**A comparison of maximum shift of a host atom and maximum gap near the Fermi level among point defects in crystals that contain silicon**

The table below lists the maximum shift of a host atom and maximum gap near the Fermi level of 8 point defects in crystals that contain silicon, all calculated with PBE in Quantum ESPRESSO.

| crystal | crystal structure | defect | max. shift of a host atom (Å) | max. gap near the Fermi level (eV) |
|---|---|---|---|---|
| HfSiO4 | I-4m2 | Si-on-Hf antisite, +1% biaxial strain in the (001) plane, cell of 24 atoms | 0.3 | 4.48 |
| Zr2SiGeO8 | I-4 | Si-on-Zr antisite (site 2 of 2), cell of 24 atoms | 0.4 | 2.79 |
| Si3N4 | P31c | Si vacancy (site 1 of 2), cell of 27 atoms | 1.1 | 2.77 |
| Si3Ge3N8 | Pm | Ge interstitial, cell of 29 atoms | 0.5 | 1.93 |
| LaNbSi2O8 | I-4m2 | Si vacancy (site 2 of 2), cell of 35 atoms | 0.5 | 1.34 |
| SiS2 | I-42d | S-on-Si antisite, cell of 24 atoms | 0.5 | 1.02 |
| SiC | P6_3mc | Si vacancy (site 2 of 2), +4.5% biaxial strain in the (0001) plane, cell of 31 atoms | 0.4 | 0.89 |
| Si | diamond | Li interstitial, cell of 33 atoms | 0.1 | 0.60 |

- Here the maximum shift of a host atom varies without any evident dependence on the maximum gap near the Fermi level.
- The Si-on-Zr antisite in Zr2SiGeO8 and the Si vacancy in Si3N4 have almost the same maximum gap near the Fermi level, 2.79 eV and 2.77 eV, yet their values of the maximum shift of a host atom differ clearly, at 0.4 Å and 1.1 Å.
- The two ends of the range in maximum shift of a host atom are marked by the Si vacancy in Si3N4, with 1.1 Å, and by the Li interstitial in Si, with 0.1 Å.